The table below holds the volume per atom, Drude plasma energy, density and formation energy of 12 crystals that contain gold. All values were calculated with PBEsol in VASP.

```
crystal       structure  volume per atom (Å³)  Drude plasma energy (eV)  density (g/cm³)  formation energy (eV/atom)
ZrAu2            I4/mmm                18.240                       2.4            14.72                      -0.642
InNi2Au          P4/mmm                14.151                       3.6            12.59                      -0.139
SrCuAuGe2         I-4m2                19.524                       5.7             8.39                      -0.460
Nb3Au              Cmmm                17.218                       5.7            11.47                      -0.115
MgAuSn     half-Heusler                22.010                       6.6             8.55                      -0.481
In2Cu2Au           P3m1                17.516                       6.9            10.50                      -0.089
InNiAuSn           P3m1                19.199                       7.0            10.58                      -0.240
InAg2Au            P3m1                18.108                       7.0            12.09                      -0.005
InAuPtSn           P3m1                20.976                       7.0            12.38                      -0.392
AgAuSn2           P-3m1                22.529                       7.2             9.99                      -0.130
AuSn          NiAs type                22.545                       7.4            11.63                      -0.211
In4AuPd          P4/mmm                22.298                       7.4             9.47                      -0.332
```

- A higher Drude plasma energy mostly goes with a larger volume per atom.
- The tendency does not hold for InNiAuSn and MgAuSn: the Drude plasma energy of InNiAuSn is higher (7.0 eV against 6.6 eV), but its volume per atom, 19.199 Å³, is smaller than that of MgAuSn, 22.010 Å³.
- A further exception is InAg2Au. Its Drude plasma energy of 7.0 eV is higher than that of SrCuAuGe2 (5.7 eV), yet its volume per atom of 18.108 Å³ is smaller than the 19.524 Å³ of SrCuAuGe2.
- Averaged over the 5 crystals that contain tin, the Drude plasma energy is 7.0 eV, against 5.5 eV for the rest.